Below are 12 crystals of space group P4/mmm that contain cobalt with their transverse speed of sound, volume per atom and longitudinal speed of sound, all computed at the PET-OMat-S level using UPET.

| crystal | transverse speed of sound (km/s) | volume per atom (Å³) | longitudinal speed of sound (km/s) |
|---|---|---|---|
| Mn4Co3Pd | 3.01 | 12.51 | 5.95 |
| Mn4Co3Pt | 2.84 | 12.54 | 5.63 |
| Mn2AlCo4Ge | 3.63 | 11.64 | 6.71 |
| TiTaCo6 | 3.20 | 11.72 | 5.83 |
| TiVCo4Sn2 | 3.20 | 13.85 | 5.75 |
| MnCo | 3.71 | 10.67 | 6.00 |
| Mn4Co3Ni | 3.22 | 11.82 | 5.84 |
| CoMo3 | 2.72 | 14.65 | 5.77 |
| TiAl2Co | 4.13 | 13.88 | 7.07 |
| Co5Ni2Pt3 | 2.77 | 12.42 | 4.40 |
| CoCuSn4 | 1.74 | 21.23 | 3.47 |
| MnCo3 | 2.97 | 11.42 | 5.42 |

Crystals with a higher longitudinal speed of sound tend to have a higher transverse speed of sound as well. Despite a longitudinal speed of sound of 5.77 km/s, higher than the 5.42 km/s of MnCo3, CoMo3 has a transverse speed of sound of 2.72 km/s, which is lower than the 2.97 km/s of MnCo3. In the series Mn4Co3Ni 3.22 km/s, Mn4Co3Pd 3.01 km/s, Mn4Co3Pt 2.84 km/s, each step down the group brings a drop in transverse speed of sound. In this set, the transverse speed of sound is highest for TiAl2Co (4.13 km/s) and lowest for CoCuSn4 (1.74 km/s). For the 3 crystals that contain titanium, the mean transverse speed of sound is 3.51 km/s, compared with 2.96 km/s for all other entries.